Computed with PBEsol (VASP): density and volume per atom for 16 crystals that contain arsenic.

| crystal | density (g/cm³) | volume per atom (Å³) |
|---|---|---|
| FeAsO3 (R3m) | 4.535 | 13.1 |
| CuRhAs (P-62m) | 9.515 | 14.0 |
| TaVSi2As2 (P4mm) | 8.111 | 14.9 |
| NaZnAs (P4/nmm) | 4.529 | 20.0 |
| Zn4HgAs3 (P4/mmm) | 7.071 | 20.2 |
| In2AsN (Pm) | 6.249 | 21.2 |
| In4BAs2P3 (R3m) | 4.987 | 23.7 |
| Al4SbAs2P (Amm2) | 3.583 | 23.8 |
| AlGaIn4As6 (Cm) | 5.295 | 26.3 |
| GaIn6As5P2 (R3m) | 5.325 | 26.6 |
| In2AsP (Ama2) | 5.203 | 26.8 |
| GaIn5As6 (P-4m2) | 5.543 | 27.3 |
| AlIn4SbAs4 (Cm) | 5.319 | 28.3 |
| AsTe2I (Pmma) | 6.099 | 31.1 |
| Ga3In4Sb6As (R3m) | 5.618 | 31.1 |
| AsTe (zinc blende) | 4.842 | 34.7 |

The volume per atom says little about the density here. Dividing the mean atomic mass by the volume per atom gives the density. In u and Å³, multiplying by 1.6605 yields g/cm³. CuRhAs has the highest density (9.515 g/cm³), Al4SbAs2P the lowest (3.583 g/cm³). Similar volume per atom does not mean similar density: NaZnAs and Zn4HgAs3 have 20.0 Å³ and 20.2 Å³, but 4.529 g/cm³ and 7.071 g/cm³.